Distance to the site's neighbours and density of states near the Fermi level of point defects in crystals that contain germanium: calculated values

The table lists the distance to the site's neighbours and density of states near the Fermi level of 15 point defects in crystals that contain germanium, which I calculated with PBEsol in GPAW 26.7.0.

```
crystal,crystal structure,defect,mean distance to neighbours (Å),DOS within 0.4 eV of the Fermi level (states/eV per atom)
VGe3,Pm-3n,8.33% Si,2.88,0.64
GeSn,Pmma,12.5% In,2.68,0.19
Pt2SiGe,P2_1/m,6.25% Zn,2.72,0.29
Si2Ge3C,P3m1,"As-doped, cell of 24 atoms",2.41,0.15
Ge,I4_1/amd,"3.12% As, +0.5% biaxial strain in the (001) plane",2.52,0.13
Si8Ge7C,Amm2,7.14% Sb,2.55,0.08
Ge7C,P3m1,14.3% Bi,2.73,0.28
BeGeAsP,R3m,25% S,2.23,0.15
Zr4Ge3Sn,P3m1,"8.33% Sb, +2.4% biaxial strain in the (0001) plane",2.84,0.75
NiPdSiGe,Pmm2,25% Sn,2.69,0.30
Si3Ge4Sn,P3m1,"Bi-doped, cell of 32 atoms",2.68,0.15
SiGe2C,P3m1,"Mg-doped, cell of 36 atoms",2.02,0.19
Si2GeSn,P3m1,12.5% In,2.66,0.17
Si4GeSn3,P3m1,8.33% In,2.55,0.13
Mo3Ge,Pm-3n,25% Ga,2.75,0.50
```

The highest density of states near the Fermi level I found is that of Zr4Ge3Sn with 8.33% Sb (0.75 states/eV per atom). The lowest density of states near the Fermi level is that of Si8Ge7C with 7.14% Sb (0.08 states/eV per atom). The density of states near the Fermi level and the distance to the site's neighbours tend to go together: a higher density of states near the Fermi level mostly comes with a larger distance to the site's neighbours.

Compared with Si8Ge7C with 7.14% Sb, Mg-doped SiGe2C has a higher density of states near the Fermi level (0.19 states/eV per atom against 0.08 states/eV per atom) and still a distance to the site's neighbours that is smaller (2.02 Å against 2.55 Å). The mean density of states near the Fermi level is 0.18 states/eV per atom for the 8 crystals that contain silicon and 0.38 states/eV per atom for the remaining ones.